For 10 films with (001) faces, the surface energy, work function and density of states near the Fermi level were calculated with PBEsol in VASP 6.6.1, and the results are collected below.

| crystal | crystal structure | film | surface energy (J/m²) | work function (eV) | DOS within 0.2 eV of the Fermi level (states/eV per atom) |
|---|---|---|---|---|---|
| Fe(001) | bcc | 7.0 Å | 2.98 | 4.0 | 1.23 |
| Rh(001) | fcc | 15.2 Å | 2.80 | 5.2 | 1.45 |
| Ta3Si5Ge(001) | C2 | 19.8 Å | 2.62 | 4.3 | 0.55 |
| CoPt(001) | P2/m | 19.4 Å | 2.09 | 5.4 | 1.14 |
| HfC(001) | rock salt | 18.4 Å | 1.95 | 4.2 | 0.12 |
| Zn2Al3(001) | C2/m | 6.0 Å | 1.07 | 4.3 | 0.42 |
| Li(001) | fcc | 8.6 Å | 0.51 | 3.1 | 0.54 |
| InP(001) | rock salt | 13.6 Å | 0.50 | 4.6 | 0.53 |
| MgPb(001) | Pmma | 10.7 Å | 0.44 | 3.8 | 0.42 |
| AuSn2(001) | I4/mmm | 12.9 Å | 0.35 | 4.3 | 0.38 |

The surface energy and the density of states near the Fermi level largely go together: a higher surface energy usually comes with a higher density of states near the Fermi level. Not every pair fits, however. Compared with InP(001), HfC(001) has the higher surface energy, 1.95 J/m² against 0.50 J/m², and still its density of states near the Fermi level of 0.12 states/eV per atom is lower than the 0.53 states/eV per atom of InP(001).